## Substitution energy and distance to the site's neighbours of point defects in crystals that contain sulfur

For 9 point defects in crystals that contain sulfur, the table gives the substitution energy and distance to the site's neighbours as calculated with SevenNet-l3i5 in SevenNet.

| crystal | crystal structure | defect | substitution energy (eV) | mean distance to neighbours (Å) |
|---|---|---|---|---|
| HfTaNb2S8 | – | N-doped, sheet, cell of 36 atoms | 0.589 | 2.049 |
| SrCu2S2 | I4/mmm | P-doped, cell of 25 atoms | 0.619 | 2.292 |
| PtS | P4_2/mmc | As-doped, −1% biaxial strain in the (001) plane, cell of 32 atoms | 0.730 | 2.386 |
| NaAlTeS | Pmm2 | As-doped, cell of 32 atoms | 0.356 | 2.480 |
| CdS | wurtzite | Ag-doped, cell of 36 atoms | 1.430 | 2.567 |
| MnS | R-3m | Cd-doped, cell of 28 atoms | 0.472 | 2.678 |
| Cd3TeS2 | Cmc2_1 | Sb-doped, cell of 36 atoms | 1.238 | 2.821 |
| ThSiS | I4/mmm | Cl-doped, cell of 30 atoms | 0.316 | 2.968 |
| LaS2 | P2_1/c | P-doped, cell of 24 atoms | 2.260 | 2.971 |

With 2.971 Å, P-doped LaS2 tops the table in distance to the site's neighbours, and N-doped HfTaNb2S8 comes last with 2.049 Å. We find no clear connection between the distance to the site's neighbours and the substitution energy of these crystals. Cl-doped ThSiS and P-doped LaS2 have nearly the same distance to the site's neighbours (2.968 Å and 2.971 Å), but their substitution energy differs clearly (0.316 eV against 2.260 eV). All defects are neutral, and their energies refer to atoms exchanged with the pure elements.